Calculated density, shear modulus and Poisson's ratio in crystals that contain zirconium

The table lists density, shear modulus and Poisson's ratio for 15 crystals that contain zirconium. All values were calculated with rigid-ion Morse in LAMMPS 22 Jul 2025.

| crystal | structure | density (g/cm³) | shear modulus (GPa) | Poisson's ratio |
|---|---|---|---|---|
| Zr2TiSi3O12 | P2 | 2.989 | 16.0 | 0.327 |
| Mg4ZrGeO8 | I-4 | 3.479 | 12.1 | 0.398 |
| Mg4ZrSiO8 | C2/m | 3.677 | 62.5 | 0.311 |
| Mg4ZrTiO8 | C2/m | 3.749 | 63.4 | 0.310 |
| MgZrTiO5 | Cmc2_1 | 3.971 | 74.3 | 0.300 |
| Mg2Zr3TiO10 | Cm | 4.139 | 71.4 | 0.307 |
| Ca2ZrTiO6 | C2/m | 4.281 | 91.2 | 0.288 |
| Zr3GeO8 | Cmmm | 5.516 | 126.6 | 0.294 |
| BaSrZrTiO6 | F-43m | 5.685 | 90.7 | 0.275 |
| Sr2ZrSnO6 | P4/mmm | 5.725 | 96.3 | 0.259 |
| BaSrZr2O6 | Fm-3m | 5.731 | 102.8 | 0.261 |
| BaSrZr2O6 | I-42m | 5.757 | 97.8 | 0.244 |
| BaZrO3 | cubic perovskite | 6.215 | 104.3 | 0.258 |
| Zr2GeO6 | P-3m1 | 6.239 | 116.1 | 0.323 |
| Zr3SnO8 | R-3 | 6.251 | 141.9 | 0.277 |

The table shows a tendency. As the Poisson's ratio grows, the density mostly falls. Compare Zr2GeO6 with Ca2ZrTiO6. The Poisson's ratio of Zr2GeO6 is higher: 0.323 against 0.288. The density of Zr2GeO6 is higher: 6.239 g/cm³ against 4.281 g/cm³.